### Data set on crystals that contain caesium: volume per atom, band gap and formation energy

Calculated values of volume per atom, band gap and formation energy are given for 10 crystals that contain caesium. All calculations were carried out in GPAW at the WC level.

| crystal | volume per atom (Å³) | band gap (eV) | formation energy (eV/atom) |
|---|---|---|---|
| CsBi2 (cubic Laves) | 37.4 | 0.000 | -0.3307 |
| CsAu3S2 (P-3m1) | 28.7 | 1.771 | -0.4378 |
| Cs2TaNbO6 (P4/mmm) | 13.8 | 1.354 | -2.4294 |
| CsZn4AsN2 (P4/mmm) | 17.1 | 0.000 | 0.0549 |
| CsCdSb (P4/nmm) | 35.4 | 0.000 | -0.4122 |
| CsCd4AsN2 (P4/mmm) | 21.8 | 0.000 | 0.3182 |
| CsAlO2 (Fd-3m) | 16.9 | 4.325 | -2.5557 |
| CsAlS2 (Fd-3m) | 32.5 | 1.833 | -1.0903 |
| CsAlSe2 (Fd-3m) | 38.3 | 0.517 | -0.8304 |
| CsNbO3 (P4mm) | 17.6 | 1.635 | -2.5436 |

In general, the band gap is smaller where the formation energy is higher. A counterexample is CsAu3S2, whose formation energy (-0.4378 eV/atom) is higher than that of Cs2TaNbO6 (-2.4294 eV/atom) but whose band gap (1.771 eV) is larger than the value for Cs2TaNbO6 (1.354 eV). For CsAlO2 and CsNbO3, the formation energies agree closely (-2.5557 eV/atom and -2.5436 eV/atom), while the band gap is 4.325 eV for the first and 1.635 eV for the second. The formation energies range from -2.5557 eV/atom for CsAlO2 to 0.3182 eV/atom for CsCd4AsN2. The 3 crystals that contain oxygen have a mean formation energy of -2.5096 eV/atom, against -0.3898 eV/atom for the rest.

With WC, band gaps are generally obtained smaller than in measurements.